Computed minimum direct gaps for crystals that contain oxygen

The minimum direct gaps in this table rest on calculations with PBE+D3(BJ) in VASP and cover 8 crystals that contain oxygen. The geometries rest on a prior relaxation with PBEsol, a different method from the one used for the values. The calculations do not produce the mean atomic mass. The formula alone determines it.

| crystal | structure | mean atomic mass (u) | minimum direct gap (eV) |
|---|---|---|---|
| Li2AlGaO4 | C2/m | 21.8 | 5.142 |
| Ba2PbO4 | I4/mmm | 78.0 | 1.847 |
| InCuO2 | R-3m | 52.6 | 0.782 |
| ZnCdSiO4 | Imma | 38.6 | 1.179 |
| LaAgO2 | R-3m | 69.7 | 3.068 |
| SnO2 | P3_221 | 50.2 | 1.827 |
| AlInO3 | C2/m | 38.0 | 2.733 |
| Cu2O | Pn-3m | 47.7 | 0.557 |

The table reveals no clear link between the minimum direct gap and the mean atomic mass.